### Formation energy, volume per atom and density of states near the Fermi level for a set of crystals of space group Pmmn

We calculated the formation energy, volume per atom and density of states near the Fermi level of 14 crystals of space group Pmmn with r2SCAN, using VASP 6.6.1, and collected the results in the table below. The mean atomic mass in the table comes straight from the formula, not from the calculations.

```
crystal   formation energy (eV/atom)  mean atomic mass (u)  volume per atom (Å³)  DOS within 0.2 eV of the Fermi level (states/eV per atom)
TiAl2                         -0.207                  33.9                 16.37                                                       0.63
ZrTiC2                        -0.988                  40.8                 11.68                                                       0.13
Cu3Ge                          0.008                  65.8                 12.38                                                       0.27
NbNi3                         -0.288                  67.2                 12.15                                                       0.62
Ni3Mo                         -0.055                  68.0                 11.56                                                       0.73
Cu3Ag                          0.098                  74.6                 12.99                                                       0.32
TaNbN2                        -1.101                  75.5                 10.72                                                       0.40
Cu3Sn                          0.028                  77.3                 14.06                                                       0.26
ScTaZnAs                      -0.410                  91.6                 18.66                                                       0.42
Cu3Pb                          0.173                  99.5                 15.65                                                       0.28
CuAg2Sn                        0.084                  99.5                 17.31                                                       0.27
Cu3Bi                          0.181                  99.9                 16.14                                                       0.36
ScTaInAs                      -0.369                 103.9                 20.96                                                       0.44
Au3Bi                          0.041                 200.0                 21.02                                                       0.38
```

On the whole, the mean atomic mass goes up with the volume per atom: where the volume per atom is larger, the mean atomic mass is mostly higher too. The trend does not hold for TiAl2 and TaNbN2. The volume per atom is 16.37 Å³ for TiAl2 and 10.72 Å³ for TaNbN2, while the mean atomic mass is 33.9 u for TiAl2, which is lower than the 75.5 u of TaNbN2. For the volume per atom, the range runs from 10.72 Å³ for TaNbN2 up to 21.02 Å³ for Au3Bi. The volume per atom barely differs between ScTaInAs (20.96 Å³) and Au3Bi (21.02 Å³), yet the mean atomic mass is 103.9 u for the first and 200.0 u for the second. We can follow one group of the periodic table in the series Cu3Ge 12.38 Å³, Cu3Sn 14.06 Å³, Cu3Pb 15.65 Å³. With each step down, the volume per atom rises.